For each of 18 crystals that contain molybdenum, the entropy at 298 K, Grüneisen parameter, bulk modulus and shear modulus were calculated with PBEsol, using VASP 6.6.1, and are entered in the table.

| crystal | structure | entropy at 298 K (J/(K·mol of atoms)) | Grüneisen parameter at 300 K | bulk modulus (GPa) | shear modulus (GPa) |
|---|---|---|---|---|---|
| AlRu2Mo | Heusler | 30 | 2.249 | 266.1 | 96.3 |
| V2MoB6 | R-3m | 12 | 1.764 | 307.9 | 219.9 |
| TiMo | CsCl type | 34 | 1.842 | 186.9 | 13.9 |
| TaMo3 | Cmmm | 30 | 1.611 | 263.6 | 114.5 |
| ZrMoSi | Pnma | 25 | 1.547 | 191.4 | 106.0 |
| NbMo3 | Cmmm | 29 | 1.590 | 255.2 | 109.6 |
| Nb2MoB6 | R-3m | 15 | 2.419 | 304.6 | 197.1 |
| MoP | NiAs type | 23 | 1.745 | 236.5 | 155.8 |
| BaMoO4 | I4_1/a | 25 | 1.194 | 63.4 | 25.2 |
| Pt2Mo | Immm | 35 | 2.587 | 308.0 | 156.4 |
| TiMoN2 | P-6m2 | 13 | 1.518 | 332.9 | 228.2 |
| MoC | P6_3/mmc | 17 | 1.295 | 292.6 | 89.1 |
| CrMo3 | Fm-3m | 27 | 1.693 | 275.9 | 122.9 |
| SrMoO4 | I4_1/a | 23 | 1.218 | 72.0 | 33.6 |
| MoPbO4 | I4_1/a | 27 | 1.573 | 74.7 | 26.5 |
| CrMo | CsCl type | 26 | 1.662 | 278.5 | 119.4 |
| TaW2Mo | Pmmm | 32 | 1.610 | 286.4 | 128.4 |
| HfMoC2 | P-3m1 | 21 | 1.829 | 279.6 | 156.2 |

On the whole, crystals with a higher bulk modulus also have a higher shear modulus, though not without exception. The trend fails for MoC and MoP. Although the bulk modulus of MoC is higher (292.6 GPa, against 236.5 GPa), its shear modulus is lower, at 89.1 GPa against 155.8 GPa. TiMoN2 has the highest bulk modulus, at 332.9 GPa. BaMoO4 has the lowest, at 63.4 GPa.